## A table of Drude plasma energy, elastic constant C44 and Young's modulus for crystals of two elements

Here we look at 7 crystals of two elements. Their Drude plasma energy, elastic constant C44 and Young's modulus, given in the table, come from calculations with LDA carried out in VASP.

| crystal | structure | Drude plasma energy (eV) | C44 (GPa) | Young's modulus (GPa) |
|---|---|---|---|---|
| LaTe | rock salt | 5.1 | 7.88 | 65 |
| ScSe | rock salt | 6.2 | 26.32 | 126 |
| VCr | CsCl type | 7.8 | 36.65 | 181 |
| CuPd | CsCl type | 6.1 | 108.97 | 155 |
| AlRh | CsCl type | 5.0 | 123.02 | 269 |
| AlCo | CsCl type | 4.2 | 157.27 | 309 |
| WC | WC type | 3.4 | 326.82 | 731 |

If we order the crystals by elastic constant C44, the Young's modulus mostly increases along the list, so a higher elastic constant C44 tends to come with a higher Young's modulus. A case that runs against it is CuPd, whose elastic constant C44 of 108.97 GPa exceeds the 36.65 GPa of VCr, while its Young's modulus of 155 GPa is lower than the value for VCr, 181 GPa.